This table collects the electron affinity and surface energy of 8 films that contain oxygen. Each value was calculated in SIESTA with RPBE.

| crystal | crystal structure | film | electron affinity (eV) | surface energy (J/m²) |
|---|---|---|---|---|
| Ta2O5(010) | Cmmm | 6.6 Å | 3.507 | 0.515 |
| SiGeO4(110) | I4_1md | 4.3 Å | 5.687 | 0.573 |
| GeO2(0001) | P3_221 | 9.6 Å | 4.800 | 0.450 |
| ZnP2O6(001) | C2/c | 9.5 Å | 4.433 | 0.879 |
| ZrSiO4(110) | I4_1/amd | 4.7 Å | 3.760 | 1.028 |
| In2O3(10-11) | R-3c | 6.9 Å | 6.130 | 0.717 |
| SiO2(100) | rutile | 6.3 Å | 4.229 | 0.895 |
| TiO2(110) | rutile | 9.9 Å | 5.731 | 0.598 |

The values in the table reveal no clear connection between electron affinity and surface energy. Of all entries, In2O3(10-11) shows the largest electron affinity and Ta2O5(010) the smallest, with values of 6.130 eV and 3.507 eV.